This table holds the minimum optical phonon frequency, density and density of states near the Fermi level for 9 crystals that contain vanadium. None of it is measured: the numbers were computed with PBE, using VASP.

\begin{tabular}{lrrr}
\hline
crystal & min. optical phonon at Γ (cm⁻¹) & density (g/cm³) & DOS within 0.2 eV of the Fermi level (states/eV per atom) \\
\hline
VWN2 (Imm2) & 235 & 11.4 & 0.528 \\
VO2 (I4\_1/amd) & 82 & 4.2 & 0.671 \\
TiVMnCo (P4mm) & 163 & 7.1 & 0.859 \\
VNi2Si (Pmm2) & 119 & 7.0 & 0.748 \\
NbVBC (R3m) & 199 & 6.5 & 0.490 \\
V2N (rutile) & -104 & 6.0 & 0.910 \\
VMoC2 (P4/mmm) & 190 & 7.3 & 0.573 \\
CsV2P2 (I4/mmm) & 61 & 4.2 & 0.935 \\
VSi (Cmmm) & -73 & 5.0 & 0.733 \\
\hline
\end{tabular}

Crystals with a higher density of states near the Fermi level tend to have a lower minimum optical phonon frequency, though this is a tendency and not a strict rule. An exception to watch for is TiVMnCo. Its density of states near the Fermi level of 0.859 states/eV per atom is above the 0.671 states/eV per atom of VO2, and still its minimum optical phonon frequency (163 cm⁻¹) is higher than that of VO2 (82 cm⁻¹). The highest minimum optical phonon frequency belongs to VWN2, with 235 cm⁻¹, and the lowest minimum optical phonon frequency to V2N, with -104 cm⁻¹. For those new to these tables: negative frequencies are how imaginary modes are written here. Any such mode tells us the structure is not stable as built.